## Results for crystals that contain nitrogen: effective electron mass and band gap

Values of effective electron mass and band gap for 7 crystals that contain nitrogen are given below. They were calculated with VASP at the PBEsol level. Before these calculations, all structures had been relaxed with PBE. Unlike the other columns, the mean atomic mass follows directly from the formula.

| crystal | electron mass (mₑ) | band gap (eV) | mean atomic mass (u) |
|---|---|---|---|
| AlGaInN3 (Cc) | 0.17 | 1.5 | 42 |
| Y2ScInN4 (R3m) | 0.38 | 0.8 | 49 |
| Ge5SnN8 (I-4) | 0.15 | 1.0 | 42 |
| Ge2SnN4 (P2_1/m) | 0.16 | 0.9 | 46 |
| Sc2AlGaB2N6 (Cm) | 1.10 | 2.6 | 24 |
| YScInN3 (P3m1) | 0.47 | 1.1 | 48 |
| Al2Ga3InN6 (Cm) | 0.18 | 1.6 | 38 |

The largest band gap is found for Sc2AlGaB2N6, with 2.6 eV. The smallest is found for Y2ScInN4, with 0.8 eV. In most cases, the crystal with the higher mean atomic mass has the smaller band gap. The tendency does not hold for YScInN3 and Ge5SnN8. Here YScInN3 has the higher mean atomic mass, 48 u against 42 u, but a larger band gap, 1.1 eV against 1.0 eV. Of the crystals listed, 3 contain gallium. Their mean band gap is 1.9 eV, against 1.0 eV for the others.